**Results for crystals of space group Fm-3m: density and volume per atom**

For 10 crystals of space group Fm-3m, the density and volume per atom were calculated with PET-OMat-S in UPET. The values are collected in the following table.

| crystal | density (g/cm³) | volume per atom (Å³) |
|---|---|---|
| GaNi3 | 8.9 | 11.4 |
| ZrFePb2O6 | 8.1 | 13.5 |
| Ba2ZnReO6 | 7.5 | 13.8 |
| Ba2NbFeO6 | 6.2 | 13.9 |
| Cu6Br3N | 6.0 | 17.5 |
| ThGa12 | 5.9 | 23.1 |
| LaCl3 | 4.5 | 22.6 |
| Cs2TaCl6 | 3.6 | 33.4 |
| Li3La | 2.6 | 25.8 |
| Na3P | 1.9 | 21.4 |

The volume per atom and the density tend to move in opposite directions: where the volume per atom is larger, the density is mostly lower. One counterexample is ThGa12, whose volume per atom of 23.1 Å³ is larger than that of Na3P (21.4 Å³). Its density of 5.9 g/cm³ is nevertheless higher than the 1.9 g/cm³ found for Na3P.

Density is the mean atomic mass over the volume per atom. For a mass in u and a volume in Å³, the factor 1.6605 converts the quotient to g/cm³. The 3 crystals that contain oxygen have a mean density of 7.3 g/cm³, while the others average 4.8 g/cm³.